## Poisson's ratio and transverse speed of sound of crystals that contain tin

Calculated Poisson's ratio and transverse speed of sound are tabulated for 9 crystals that contain tin. Calculations were done with SevenNet-l3i5+D3(BJ) in SevenNet 0.13.0.

| crystal | structure | Poisson's ratio | transverse speed of sound (km/s) |
|---|---|---|---|
| Hf2GeSnO8 | Immm | 0.2994 | 3.47 |
| Hf2SiSnO8 | P-1 | 0.2881 | 3.67 |
| TiSnO3 | P4mm | 0.2700 | 2.63 |
| HfZn2SnO6 | Cm | 0.3338 | 2.54 |
| Zn4SiSnO8 | I-4 | 0.3724 | 2.45 |
| ZrHfSn2O8 | C222 | 0.3907 | 2.52 |
| CeCuSnH | P-3m1 | 0.3330 | 2.03 |
| GeSnBi2O7 | Imma | 0.3304 | 2.87 |
| Ca4Hf3SnO12 | P-1 | 0.2680 | 3.65 |

Hf2SiSnO8 has the highest transverse speed of sound in the table, at 3.67 km/s. CeCuSnH has the lowest, at 2.03 km/s. Where the Poisson's ratio is higher, the transverse speed of sound is usually lower. Against this trend, the transverse speed of sound of Hf2GeSnO8 (3.47 km/s) is higher than that of TiSnO3 (2.63 km/s), even though the Poisson's ratio of Hf2GeSnO8 (0.2994) is higher than that of TiSnO3 (0.2700). Averaged over the 5 crystals that contain hafnium, the transverse speed of sound is 3.17 km/s. Over the remaining crystals it is 2.50 km/s.